Surface energy and mean nearest-neighbour distance for a set of films with (100) faces

This table gives the surface energy and mean nearest-neighbour distance of 16 films with (100) faces. The figures were calculated, using PBEsol within VASP.

<table>
<tr><th>crystal</th><th>crystal structure</th><th>film</th><th>surface energy (J/m²)</th><th>mean nearest-neighbour distance (Å)</th></tr>
<tr><td>BaSrBi(100)</td><td>I4/mmm</td><td>7.6 Å</td><td>0.442</td><td>3.45</td></tr>
<tr><td>In(100)</td><td>I4/mmm</td><td>8.4 Å</td><td>0.460</td><td>3.22</td></tr>
<tr><td>LiAg3(100)</td><td>I4/mmm</td><td>8.0 Å</td><td>1.008</td><td>2.75</td></tr>
<tr><td>Ti3Al2Ga(100)</td><td>C2/m</td><td>8.4 Å</td><td>2.282</td><td>2.75</td></tr>
<tr><td>TiAg(100)</td><td>P4/nmm</td><td>4.3 Å</td><td>1.872</td><td>2.68</td></tr>
<tr><td>Ti3Nb(100)</td><td>I4/mmm</td><td>3.9 Å</td><td>1.795</td><td>2.64</td></tr>
<tr><td>AlGa4Sb5(100)</td><td>Imm2</td><td>8.7 Å</td><td>0.584</td><td>2.64</td></tr>
<tr><td>Al4RuOs(100)</td><td>C2/m</td><td>12.5 Å</td><td>1.964</td><td>2.58</td></tr>
<tr><td>TiSiGe(100)</td><td>Fdd2</td><td>6.1 Å</td><td>2.075</td><td>2.51</td></tr>
<tr><td>TaAsP(100)</td><td>C2/m</td><td>4.0 Å</td><td>1.337</td><td>2.50</td></tr>
<tr><td>AlIn2SbP2(100)</td><td>Imm2</td><td>4.2 Å</td><td>0.523</td><td>2.45</td></tr>
<tr><td>WP(100)</td><td>I4_1md</td><td>9.6 Å</td><td>2.534</td><td>2.40</td></tr>
<tr><td>HfO2(100)</td><td>P4_2/nmc</td><td>3.6 Å</td><td>1.030</td><td>1.97</td></tr>
<tr><td>NaNiO2(100)</td><td>C2/m</td><td>5.0 Å</td><td>0.823</td><td>1.93</td></tr>
<tr><td>HfTiO4(100)</td><td>Pmma</td><td>7.8 Å</td><td>0.844</td><td>1.91</td></tr>
<tr><td>B3P2N(100)</td><td>Imm2</td><td>7.5 Å</td><td>1.346</td><td>1.66</td></tr>
</table>

The highest surface energy in the table belongs to WP(100), at 2.534 J/m², and the lowest to BaSrBi(100), at 0.442 J/m². In this table there is no clear relation between the mean nearest-neighbour distance and the surface energy.